Computed mean nearest-neighbour distance and density across crystals of space group I4/mmm

This brief covers 16 crystals of space group I4/mmm. Their mean nearest-neighbour distance and density were calculated with PBEsol, run in VASP. The mean atomic mass is not a calculated result but follows from the formula.

\begin{tabular}{lrrr}
\hline
crystal & mean atomic mass (u) & mean nearest-neighbour distance (Å) & density (g/cm³) \\
\hline
Li3TaO4 & 33.22 & 2.00 & 6.22 \\
Ti4NbN5 & 35.44 & 2.09 & 6.15 \\
CaLa2Cu2O6 & 49.18 & 2.10 & 6.52 \\
Ca2CdN2 & 44.12 & 2.18 & 4.35 \\
Ca3Cu2Cl2O4 & 34.75 & 2.22 & 4.11 \\
Gd2TeO2 & 94.82 & 2.49 & 8.21 \\
Al3Cu4 & 47.88 & 2.51 & 6.21 \\
CaPd2Ge2 & 79.64 & 2.64 & 7.19 \\
Al2CuAg2 & 66.65 & 2.64 & 7.46 \\
CdSn4S5 & 74.75 & 2.71 & 5.37 \\
HgSn4S5 & 83.57 & 2.80 & 6.05 \\
LiAu8 & 175.86 & 2.81 & 17.69 \\
VAg8 & 101.54 & 2.85 & 10.19 \\
Al3Sb & 50.68 & 2.93 & 4.34 \\
Ba3Zr2Te7 & 123.97 & 2.99 & 5.67 \\
MgSb2 & 89.27 & 3.13 & 6.14 \\
\hline
\end{tabular}

MgSb2 has the largest mean nearest-neighbour distance (3.13 Å), while Li3TaO4 has the smallest mean nearest-neighbour distance (2.00 Å). On the whole, the mean atomic mass rises with the mean nearest-neighbour distance.

Al3Sb and Gd2TeO2 run against this: Al3Sb has the larger mean nearest-neighbour distance (2.93 Å against 2.49 Å), yet its mean atomic mass is lower, 50.68 u against 94.82 u. MgSb2 relative to LiAu8 is a further case. Its mean nearest-neighbour distance is larger (3.13 Å and 2.81 Å respectively), whereas its mean atomic mass is lower (89.27 u and 175.86 u respectively). With mean nearest-neighbour distance values of 2.80 Å and 2.81 Å, HgSn4S5 and LiAu8 are nearly matched, while their mean atomic mass values of 83.57 u and 175.86 u are not.